### Calculated lattice parameter b, lattice parameter c and Poisson's ratio for crystals of space group F222

The table below lists the lattice parameter b, lattice parameter c and Poisson's ratio of 14 crystals of space group F222, all calculated with PET-OMAD-S in UPET.

| crystal | b (Å) | c (Å) | Poisson's ratio |
|---|---|---|---|
| CdHgAs4 | 11.2806 | 11.3523 | 0.314 |
| CdHgP4 | 10.8369 | 10.8281 | 0.290 |
| ScTaIn2As2 | 9.0810 | 9.3272 | 0.281 |
| ScTaCd2As2 | 8.9377 | 9.2978 | 0.346 |
| ScTaAl2As2 | 8.7289 | 9.0287 | 0.237 |
| TiNbGe4 | 8.5725 | 8.8046 | 0.209 |
| ZrHfSi4 | 8.5282 | 8.9589 | 0.233 |
| TiNbSi2Ge2 | 8.4396 | 8.6712 | 0.201 |
| TiTaSi2Ge2 | 8.4354 | 8.6401 | 0.208 |
| HfNbSi4 | 8.4001 | 8.7642 | 0.210 |
| HfTaSi4 | 8.3906 | 8.7431 | 0.213 |
| HfTiSi4 | 8.3656 | 8.7299 | 0.223 |
| TiNbSi4 | 8.2591 | 8.5753 | 0.199 |
| TiVSi2Ge2 | 8.2477 | 8.5207 | 0.198 |

Across the table, the Poisson's ratio was generally higher for crystals whose lattice parameter c was larger. Comparing TiNbGe4 with HfTiSi4 went against the tendency: the lattice parameter c of TiNbGe4 was larger (8.8046 Å against 8.7299 Å), yet its Poisson's ratio was lower (0.209 against 0.223). The tendency was also broken by CdHgP4 and ScTaCd2As2. At 10.8281 Å, the lattice parameter c of CdHgP4 was larger than the 9.2978 Å of ScTaCd2As2, but the Poisson's ratio of CdHgP4, at 0.290, was lower than the 0.346 found for ScTaCd2As2. The highest Poisson's ratio in the table was found for ScTaCd2As2 (0.346), the lowest Poisson's ratio for TiVSi2Ge2 (0.198). Along the series TiVSi2Ge2 0.198, TiNbSi2Ge2 0.201, TiTaSi2Ge2 0.208, in which one element moved down its group while the rest stayed the same, every step raised the Poisson's ratio.